The table lists the lattice parameter a, elastic constant C44 and Debye temperature of 12 crystals of space group F-43m that contain oxygen, calculated with PET-OMat-S in UPET 0.3.1.

| crystal | a (Å) | C44 (GPa) | elastic Debye temperature (K) |
|---|---|---|---|
| MgCr4CoO8 | 8.49 | 97.66 | 629.81 |
| CaCr4CoO8 | 8.66 | 70.90 | 519.20 |
| SiGeO4 | 7.72 | 62.75 | 519.60 |
| MgCo4NiO8 | 8.14 | 79.18 | 513.57 |
| SrCaTaAlO6 | 7.80 | 102.44 | 589.46 |
| Cr4CdCoO8 | 8.63 | 88.58 | 539.32 |
| AlGaRu4O8 | 8.51 | 15.52 | 332.47 |
| MgTi4NiO8 | 8.55 | 76.49 | 536.75 |
| MgTi4CoO8 | 8.53 | 68.33 | 558.59 |
| ZnCr4CoO8 | 8.48 | 97.30 | 603.37 |
| TiGeO4 | 8.22 | 29.41 | 369.84 |
| GeSnO4 | 8.45 | 28.10 | 286.66 |

In most cases, a crystal whose elastic constant C44 is higher also has a higher Debye temperature. An exception: MgCo4NiO8, with a higher elastic constant C44 than MgTi4CoO8 (79.18 GPa against 68.33 GPa), has a Debye temperature of 513.57 K, which is lower than the 558.59 K of MgTi4CoO8. The elastic constant C44 ranges from 15.52 GPa for AlGaRu4O8 to 102.44 GPa for SrCaTaAlO6. Mean elastic constant C44: 40.09 GPa for the 3 crystals that contain germanium, 77.38 GPa for the rest. It should be kept in mind that these calculations do not decide whether all of the crystals can be made, and that some exist only on paper.